The elastic constant C11, maximum zone-centre phonon frequency without LO shift and elastic constant C13 of crystals that contain yttrium

The following table summarises calculated elastic constant C11, maximum zone-centre phonon frequency without LO shift and elastic constant C13 for 15 crystals that contain yttrium, obtained with PET-OMat-S+D3(BJ) in UPET.

| crystal | C11 (GPa) | max. phonon at Γ, no LO shift (cm⁻¹) | C13 (GPa) |
|---|---|---|---|
| Y2SeS2 (P-3m1) | 46.86 | 304.57 | 16 |
| YPS4 (I-4) | 62.75 | 536.69 | 20 |
| LiYNCl (R3m) | 131.20 | 451.86 | 21 |
| LuY2Ni3Sb3 (P3m1) | 198.06 | 222.55 | 66 |
| Y2Sc3N5 (I4/mmm) | 365.34 | 642.44 | 85 |
| Y2ScAlN4 (R3m) | 331.51 | 641.57 | 87 |
| Y2Sc3N5 (R-3m) | 362.76 | 611.49 | 87 |
| YScGaN3 (P3m1) | 329.12 | 616.53 | 91 |
| YSc4Al2N7 (R3m) | 390.94 | 682.68 | 92 |
| Y2Sc3In2N7 (R3m) | 347.91 | 606.99 | 93 |
| YScInN3 (P3m1) | 338.56 | 592.61 | 93 |
| YScAlN3 (P3m1) | 364.56 | 667.92 | 94 |
| YScIn2N4 (P4mm) | 308.10 | 610.79 | 118 |
| YInN2 (I4_1/amd) | 270.27 | 498.41 | 119 |
| YScGa2N4 (I-4) | 199.23 | 600.49 | 128 |

Of the crystals listed, YSc4Al2N7 has the highest maximum zone-centre phonon frequency without LO shift (682.68 cm⁻¹), while the lowest maximum zone-centre phonon frequency without LO shift belongs to LuY2Ni3Sb3 (222.55 cm⁻¹). On the whole, the maximum zone-centre phonon frequency without LO shift follows the elastic constant C11, with crystals of higher elastic constant C11 mostly showing a higher maximum zone-centre phonon frequency without LO shift. A counterexample is provided by Y2Sc3In2N7, whose elastic constant C11 of 347.91 GPa is higher than the 329.12 GPa of YScGaN3, while its maximum zone-centre phonon frequency without LO shift of 606.99 cm⁻¹ is lower than that of YScGaN3, which is 616.53 cm⁻¹. YScInN3 and YScIn2N4 also go against the tendency. Although the elastic constant C11 of YScInN3 is higher (338.56 GPa compared with 308.10 GPa for YScIn2N4), its maximum zone-centre phonon frequency without LO shift of 592.61 cm⁻¹ is lower than the 610.79 cm⁻¹ found for YScIn2N4. The 12 crystals that contain nitrogen have a mean maximum zone-centre phonon frequency without LO shift of 601.98 cm⁻¹, while the mean for the remaining crystals is 354.60 cm⁻¹. The elastic constant C11 is nearly identical for LuY2Ni3Sb3 and YScGa2N4, at 198.06 GPa and 199.23 GPa, but their maximum zone-centre phonon frequency without LO shift differs markedly, being 222.55 cm⁻¹ and 600.49 cm⁻¹ respectively.